Crystals of two elements and their calculated bulk modulus, formation energy and Young's modulus

Below are the bulk modulus, formation energy and Young's modulus of 11 crystals of two elements. They were calculated with rev-vdW-DF2. The program was VASP 6.6.1.

| crystal | structure | bulk modulus (GPa) | formation energy (eV/atom) | Young's modulus (GPa) |
|---|---|---|---|---|
| SnS | rock salt | 57.5 | -0.56 | 82 |
| HgCl | I4/mmm | 22.9 | -0.62 | 20 |
| BN | wurtzite | 378.2 | -1.35 | 864 |
| SnSe | rock salt | 51.5 | -0.48 | 76 |
| InN | NiAs type | 154.8 | 0.33 | 103 |
| SnS | NiAs type | 49.6 | -0.48 | 55 |
| Bi2O3 | Fd-3m | 39.1 | -1.31 | 48 |
| BP | P6_3/mmc | 72.8 | -0.02 | 119 |
| RuSi | CsCl type | 259.5 | -0.59 | 286 |
| AlRu | CsCl type | 211.0 | -0.63 | 281 |
| CuTe | NiAs type | 79.2 | 0.00 | 53 |

In this table, the formation energy and the Young's modulus show no clear relation.